Crystals of three elements: shear modulus and elastic constant C44

The table contains 11 crystals of three elements together with their shear modulus and elastic constant C44, which were calculated with PBEsol in VASP. The column with the mean atomic mass was added from the formulas and was not an output of the calculations.

```
crystal         structure  mean atomic mass (u)  shear modulus (GPa)  C44 (GPa)
MgSc3B8            P6/mmm                    20               182.04     156.79
ScNO4            I4_1/amd                    20                62.93      72.21
MgZnO2               P3m1                    30                43.16      42.94
Sc5InN6             P-3m1                    35               143.20     126.70
SrRuO3   cubic perovskite                    47                79.75      70.26
VSiGe              P4/nmm                    51               121.82     178.14
AgReO4             I4_1/a                    60                10.48       8.40
NbNiSi       half-Heusler                    60                77.28      80.38
HfMoC2             P4/mmm                    75               197.52     171.20
TiRhSb       half-Heusler                    91                60.79      65.34
YbNiSb       half-Heusler                   118                38.61      25.79
```

- I found that a higher shear modulus usually went together with a higher elastic constant C44.
- MgSc3B8 and VSiGe went against this. With 182.04 GPa, MgSc3B8 had a higher shear modulus than VSiGe, which had 121.82 GPa. Even so, the elastic constant C44 of MgSc3B8, 156.79 GPa, was lower than that of VSiGe, 178.14 GPa.
- Of all the crystals in the table, VSiGe had the highest elastic constant C44 (178.14 GPa), and AgReO4 had the lowest elastic constant C44 (8.40 GPa).
- The mean elastic constant C44 was 48.45 GPa for the 4 crystals that contain oxygen and 114.91 GPa for the remaining ones.